Computed minimum direct gap and volume per atom for crystals of space group P3m1 that contain oxygen

We calculate the minimum direct gap and volume per atom of 10 crystals of space group P3m1 that contain oxygen with PBE+D3(BJ), using VASP, and collect the values in the table below. The calculations do not produce the mean atomic mass. It comes directly from the chemical formula.

| crystal | minimum direct gap (eV) | volume per atom (Å³) | mean atomic mass (u) |
|---|---|---|---|
| MgBe3O4 | 4.7 | 8.1 | 14.42 |
| ScAlO3 | 3.6 | 11.1 | 23.99 |
| MgZnO2 | 1.8 | 12.0 | 30.42 |
| YAlO3 | 3.1 | 12.0 | 32.78 |
| MgZn3O4 | 1.2 | 12.1 | 35.56 |
| SnTeSeO8 | 1.1 | 15.8 | 41.21 |
| LaAlO3 | 2.6 | 13.2 | 42.78 |
| LuAlO3 | 3.2 | 11.6 | 49.99 |
| MgCd3O4 | 0.2 | 15.5 | 53.19 |
| ScAuO2 | 0.3 | 15.3 | 68.48 |

- The table shows a tendency for the minimum direct gap to decrease as the volume per atom increases.
- The tendency does not hold between SnTeSeO8 and MgCd3O4: the volume per atom is 15.8 Å³ for SnTeSeO8 and 15.5 Å³ for MgCd3O4, but the minimum direct gap is 1.1 eV for SnTeSeO8 and 0.2 eV for MgCd3O4, so SnTeSeO8 has the larger minimum direct gap.
- A close match in volume per atom (12.0 Å³ for YAlO3, 12.1 Å³ for MgZn3O4) comes with a clear difference in minimum direct gap (3.1 eV for YAlO3, 1.2 eV for MgZn3O4).